# Computed maximum shift of a host atom and defect formation energy for a set of point defects in crystals that contain germanium

The following table contains calculated maximum shift of a host atom and defect formation energy for 9 point defects in crystals that contain germanium. All calculations used MACE-MPA-0+D3(BJ) and were run in MACE 0.3.16.

| crystal | crystal structure | defect | max. shift of a host atom (Å) | defect formation energy (eV) |
|---|---|---|---|---|
| Co4Si3Ge | R3 | Co vacancy (next to 6 Co, 1 Ge and 6 Si), cell of 31 atoms | 0.169 | 1.9 |
| Si2GeO6 | C2 | Ge vacancy, cell of 35 atoms | 0.225 | 12.6 |
| SiGe5N8 | Pm | N vacancy (site 1 of 8), cell of 27 atoms | 0.237 | 2.9 |
| PbGeO3 | cubic perovskite | Pb-on-Ge antisite, cell of 40 atoms | 0.302 | 2.9 |
| Si5GeN8 | I-4 | Si vacancy (site 2 of 2), cell of 27 atoms | 0.321 | 11.0 |
| Cr2MoGe6 | C222 | Ge vacancy (next to 2 Cr, 5 Ge and 3 Mo), cell of 35 atoms | 0.323 | 0.5 |
| Ge3N4 | P6_3/m | Cu interstitial, cell of 29 atoms | 0.361 | 2.0 |
| SiGe3O8 | C2 | O interstitial, cell of 25 atoms | 0.622 | 1.7 |
| SiGeO4 | Cmmm | O vacancy (next to 1 Ge and 2 Si), cell of 23 atoms | 0.760 | 5.2 |

The data do not reveal any clear connection between the maximum shift of a host atom and the defect formation energy. Taking the 4 entries that contain oxygen separately, we obtain a mean maximum shift of a host atom of 0.477 Å, against 0.282 Å for the rest of the table. The O vacancy in SiGeO4 shows the largest maximum shift of a host atom of all entries, 0.760 Å. At the other end of the range lies the Co vacancy in Co4Si3Ge, with 0.169 Å.

All defects are neutral, and their energies refer to atoms exchanged with the pure elements.